A table of mean nearest-neighbour distance and density of states near the Fermi level for films that contain nickel

What follows is a table of 11 films that contain nickel with their mean nearest-neighbour distance and density of states near the Fermi level, each value calculated with LDA in SIESTA 5.4.2.

\begin{tabular}{lrrrr}
\hline
crystal & crystal structure & film & mean nearest-neighbour distance (Å) & DOS within 0.2 eV of the Fermi level (states/eV per atom) \\
\hline
Zn2Ni3Sn2(001) & C2/m & 4.7 Å & 2.403 & 0.814 \\
CoNi2(0001) & CdI2 type & 12.0 Å & 2.392 & 1.266 \\
NiPtGe2(010) & P2\_1/m & 7.2 Å & 2.356 & 0.495 \\
NiS(10-10) & NiAs type & 5.9 Å & 2.260 & 0.614 \\
NiSi(001) & Pnma & 8.4 Å & 2.246 & 0.486 \\
ZrNi(001) & – & 8 Å, Ni at the surface & 2.494 & 0.956 \\
NiSb2(001) & Pnnm & 9.7 Å & 2.444 & 0.514 \\
Ni3Sn4(001) & C2/m & 5.1 Å & 2.506 & 0.701 \\
ZnNiS4(010) & P2\_1/c & 8.6 Å & 2.177 & 0.492 \\
VNi2(001) & Immm & 11.3 Å & 2.445 & 1.148 \\
NiPdSi2(100) & Pmn2\_1 & 11.9 Å & 2.288 & 0.370 \\
\hline
\end{tabular}

No crystal in the table has a mean nearest-neighbour distance above that of Ni3Sn4(001), which is 2.506 Å, or below that of ZnNiS4(010), which is 2.177 Å. The mean nearest-neighbour distance follows the density of states near the Fermi level fairly well, in the sense that crystals whose density of states near the Fermi level is higher mostly have a larger mean nearest-neighbour distance too.

CoNi2(0001) and Ni3Sn4(001) go against the trend. With a density of states near the Fermi level of 1.266 states/eV per atom, CoNi2(0001) lies above Ni3Sn4(001) at 0.701 states/eV per atom, while its mean nearest-neighbour distance is smaller, at 2.392 Å against 2.506 Å. A further case is NiS(10-10) set against NiPtGe2(010). Even though the density of states near the Fermi level of NiS(10-10) (0.614 states/eV per atom) is higher than that of NiPtGe2(010) (0.495 states/eV per atom), its mean nearest-neighbour distance is smaller, at 2.260 Å compared with 2.356 Å for NiPtGe2(010).